**Table: formation energy, density of states near the Fermi level, volume per atom and density for crystals that contain lithium**

For this entry we calculated the formation energy, density of states near the Fermi level, volume per atom and density of 12 crystals that contain lithium, using PBE as implemented in SIESTA.

\begin{tabular}{lrrrrr}
\hline
crystal & structure & formation energy (eV/atom) & DOS within 0.2 eV of the Fermi level (states/eV per atom) & volume per atom (Å³) & density (g/cm³) \\
\hline
LiNiO2 & I4\_1/amd & -1.32 & 0.332 & 8.41 & 4.8 \\
Li2Zn4NiPt & R-3m & -0.43 & 0.334 & 13.05 & 8.4 \\
Li2SeO & P-6m2 & -0.99 & 0.239 & 14.26 & 3.2 \\
Li2GaPd & F-43m & -0.54 & 0.370 & 14.37 & 5.5 \\
LiMgPt4 & P-6 & -0.53 & 0.488 & 15.23 & 14.8 \\
Li4MgRh2Pb & R3m & -0.25 & 0.361 & 15.99 & 6.0 \\
Li3Ag2 & P4/mmm & -0.19 & 0.326 & 16.36 & 4.8 \\
Li2LuMg & Heusler & 0.10 & 1.121 & 21.68 & 4.1 \\
Li2LaSn & Heusler & -0.49 & 0.354 & 22.01 & 5.1 \\
SrLi2Ga2 & I4/mmm & -0.34 & 0.320 & 22.41 & 3.6 \\
Ca2LiGe & F-43m & -0.22 & 0.644 & 24.53 & 2.7 \\
KLi6Sc & R-3m & 0.18 & 0.924 & 27.06 & 1.0 \\
\hline
\end{tabular}

Of all the entries, KLi6Sc has the highest formation energy, at 0.18 eV/atom, and LiNiO2 has the lowest, at -1.32 eV/atom. On the whole, the volume per atom goes up as the formation energy goes up. Expect some exceptions. Take Li4MgRh2Pb (formation energy -0.25 eV/atom, volume per atom 15.99 Å³) and Li2LaSn (formation energy -0.49 eV/atom, volume per atom 22.01 Å³). The first has the higher formation energy, but its volume per atom is smaller, which goes against the trend.